Computed net spin moments per atom for crystals that contain selenium

Calculations with HSEsol in the unnamed plane-wave code gave the net spin moments per atom of 10 crystals that contain selenium, which are listed in the table. Structure relaxation had been done earlier with PBEsol. The mean atomic masses were derived from the formulas alone.

| crystal | structure | mean atomic mass (u) | net moment per atom (μB) |
|---|---|---|---|
| Pr2SeO2 | P-3m1 | 78.56 | 0.800 |
| Mn2TeSe | C222 | 79.11 | 0.000 |
| RbCeSeO | Pmm2 | 80.14 | 0.250 |
| Sr2Fe2Se2OF2 | I4/mmm | 55.43 | 0.889 |
| Cr2CdSe4 | spinel | 76.04 | 0.857 |
| CsErSe4 | P4/nbm | 102.68 | 0.500 |
| Fe4TeSeO12 | Cmmm | 34.55 | 0.222 |
| MnHgSeS | R3m | 91.64 | 0.000 |
| Na2CeYSe4 | C2/m | 73.86 | 0.125 |
| VSe | Cmcm | 64.96 | 0.000 |

Across the entries, the mean atomic mass and the net spin moment per atom varied without a clear pattern between them.